Table of density and mean nearest-neighbour distance for crystals of space group I-4m2

The following table summarises density and mean nearest-neighbour distance for 18 crystals of space group I-4m2. The values were computed in VASP at the PBEsol level. Mean atomic masses are given for reference and were obtained from the formulae, not from the calculations.

```
crystal     density (g/cm³)  mean atomic mass (u)  mean nearest-neighbour distance (Å)
LuNbSiGeO8            6.106                 41.38                               1.7632
Zr2SiPbO8             6.074                 45.48                               1.8832
TiVO4                 4.114                 27.13                               1.9100
ZnCr4CuO8             5.514                 33.21                               1.9534
Mg2Zn3O5              4.545                 32.47                               1.9721
LuNbS4                4.771                 66.02                               2.4486
Al3BiAs2              4.749                 73.30                               2.5248
Cd2HgS3               5.765                 86.93                               2.5299
LiIn2BiS2             5.299                 84.95                               2.5350
In2GeS4               4.857                 61.50                               2.5540
CaLiAgS2              3.394                 43.80                               2.7272
TaAl2Ir              11.735                106.78                               2.7331
MgHg2Te2Se            6.514                126.61                               2.7343
NbGa2Ru               9.298                 83.36                               2.7373
Pb5TeS4               5.807                129.18                               2.8591
PbSb2Te4              6.794                137.30                               3.0331
PbBiSbTe4             7.186                149.76                               3.0753
SrCaHgSn              6.361                111.75                               3.3590
```

The largest mean nearest-neighbour distance in the table is found for SrCaHgSn (3.3590 Å), the smallest for LuNbSiGeO8 (1.7632 Å). On the whole, the mean nearest-neighbour distance is larger where the mean atomic mass is higher, although the tendency is not strict. One departure from this is found for Al3BiAs2 compared with CaLiAgS2. The mean atomic mass is higher for Al3BiAs2 (73.30 u against 43.80 u), but the mean nearest-neighbour distance is smaller (2.5248 Å against 2.7272 Å).